Table: effective electron mass, volume per atom and density of crystals of space group P2_1/c

The table below lists 6 crystals of space group P2_1/c with their effective electron mass, volume per atom and density. All values were calculated with r2SCAN+rVV10 in the unnamed code.

| crystal | electron mass (mₑ) | volume per atom (Å³) | density (g/cm³) |
|---|---|---|---|
| BaSnS2 | 0.7 | 28.8 | 4.614 |
| PbHCl2 | 0.8 | 25.7 | 4.508 |
| SiS2 | 0.6 | 22.9 | 2.232 |
| Ge2SeS | 0.3 | 22.5 | 4.726 |
| ZnPb2H6 | 0.3 | 14.5 | 6.181 |
| MgSiO3 | 0.4 | 10.3 | 3.245 |

On the whole, a larger effective electron mass tends to come with a larger volume per atom. An exception: MgSiO3 has an effective electron mass of 0.4 mₑ and Ge2SeS one of 0.3 mₑ, so the effective electron mass of MgSiO3 is larger. Even so, the volume per atom of MgSiO3 (10.3 Å³) is smaller than that of Ge2SeS (22.5 Å³).